# Calculated density of states near the Fermi level and work function of films that contain zirconium

The table lists the density of states near the Fermi level and work function of 13 films that contain zirconium, calculated with PBE in SIESTA. Structural relaxation was done separately, with PBEsol, before these calculations.

| crystal | crystal structure | film | DOS within 0.2 eV of the Fermi level (states/eV per atom) | work function (eV) |
|---|---|---|---|---|
| Zr6CN5(010) | Cmmm | 13.7 Å | 0.281 | 2.0 |
| Zr2CN(11-20) | R-3m | 9.8 Å | 0.392 | 2.7 |
| ZrTiSi4(110) | F222 | 6.4 Å | 0.534 | 3.7 |
| ZrHf3CN(010) | Amm2 | 15.1 Å | 0.618 | 2.8 |
| ZrRuAs(10-10) | P-62m | 11.4 Å | 0.667 | 3.3 |
| ZrHfRu2Sb2(11-20) | R3m | 8.8 Å | 0.827 | 3.7 |
| Zr2N(100) | rutile | 10.7 Å | 0.886 | 2.5 |
| ZrCo2Si2(100) | I4/mmm | 3.7 Å | 0.901 | 4.3 |
| ZrHf(11-20) | WC type | 11.1 Å | 0.963 | 2.6 |
| ZrHfCu(100) | I4mm | 6.3 Å | 1.204 | 3.2 |
| BaLu2Zr(11-20) | P-6m2 | 5.2 Å | 1.237 | 1.6 |
| ZrRu2(10-10) | P6_3/mmc | 4.4 Å | 1.453 | 3.3 |
| Zr3Ti(10-10) | – | 11 Å, Ti at the surface | 1.492 | 3.3 |

The work function ranges from 1.6 eV for BaLu2Zr(11-20) to 4.3 eV for ZrCo2Si2(100). The density of states near the Fermi level does not follow the work function in any clear way here. Averaged over the 4 crystals that contain nitrogen, the work function is 2.5 eV, compared with 3.2 eV for the rest.